For 10 films with (010) faces, the table gives the work function, density of states near the Fermi level and surface energy as calculated with PBE. The calculations were run in GPAW.

| crystal | crystal structure | film | work function (eV) | DOS within 0.2 eV of the Fermi level (states/eV per atom) | surface energy (J/m²) |
|---|---|---|---|---|---|
| FeHSe2(010) | Pnnm | 8.9 Å | 4.781 | 0.755 | 0.282 |
| Na2Au2GePb(010) | Cm | 6.9 Å | 3.751 | 0.409 | 0.496 |
| TiNbSi2(010) | Immm | 9.1 Å | 3.806 | 0.615 | 1.272 |
| CuAgO2(010) | C2/m | 4.2 Å | 5.183 | 1.160 | 1.410 |
| PdPtGe2(010) | Pmc2_1 | 6.3 Å | 4.826 | 0.519 | 1.472 |
| TiAlAs(010) | Fdd2 | 11.1 Å | 3.826 | 0.698 | 1.488 |
| CoPdAs(010) | Pnma | 3.7 Å | 4.665 | 0.927 | 1.498 |
| CoNiSiGe(010) | P2_1/m | 8.1 Å | 4.580 | 0.613 | 1.789 |
| ZrNiSi2(010) | Pmn2_1 | 17.2 Å | 3.297 | 0.449 | 2.037 |
| FeCo(010) | Cmmm | 12.1 Å | 4.874 | 0.912 | 2.282 |

Of the crystals in the table, FeCo(010) has the highest surface energy, at 2.282 J/m², and FeHSe2(010) has the lowest, at 0.282 J/m². Knowing the surface energy of a crystal in this set says little about its density of states near the Fermi level. Although PdPtGe2(010) and CoPdAs(010) are close in surface energy (1.472 J/m² and 1.498 J/m²), their density of states near the Fermi level is clearly not the same, at 0.519 states/eV per atom for PdPtGe2(010) and 0.927 states/eV per atom for CoPdAs(010).